Calculated maximum gap near the Fermi level, change in volume per atom and distance to the site's neighbours of point defects in crystals that contain selenium

Listed below are 6 point defects in crystals that contain selenium with their maximum gap near the Fermi level, change in volume per atom and distance to the site's neighbours. All values were calculated with PBE+D3(BJ), using GPAW.

| crystal | crystal structure | defect | max. gap near the Fermi level (eV) | change in volume (%) | mean distance to neighbours (Å) |
|---|---|---|---|---|---|
| Hf2Se3S | P-3m1 | Bi-doped, cell of 36 atoms | 0.36 | 0.745 | 3.01 |
| Sn2SeS3 | P3m1 | I-doped, cell of 24 atoms | 0.72 | 2.828 | 3.03 |
| In4TeSe2S | P3m1 | Al-doped, cell of 32 atoms | 0.31 | -1.012 | 2.53 |
| Ga3Te2Se | Cm | 8.33% As | 0.62 | -1.617 | 2.46 |
| WMoSe4 | P-6m2 | 25% Cl, +0.75% biaxial strain in the (0001) plane | 0.42 | 0.958 | 2.60 |
| W3MoSe4S4 | P-6m2 | Cl-doped, cell of 36 atoms | 0.47 | -0.635 | 2.48 |

- The change in volume per atom and the distance to the site's neighbours broadly rise together in this table.
- WMoSe4 with 25% Cl goes against this. Its change in volume per atom is larger than that of Bi-doped Hf2Se3S (0.958 % against 0.745 %), yet its distance to the site's neighbours is smaller (2.60 Å against 3.01 Å).
- At the top of the range in distance to the site's neighbours stands I-doped Sn2SeS3, with 3.03 Å. At the bottom stands Ga3Te2Se with 8.33% As, with 2.46 Å.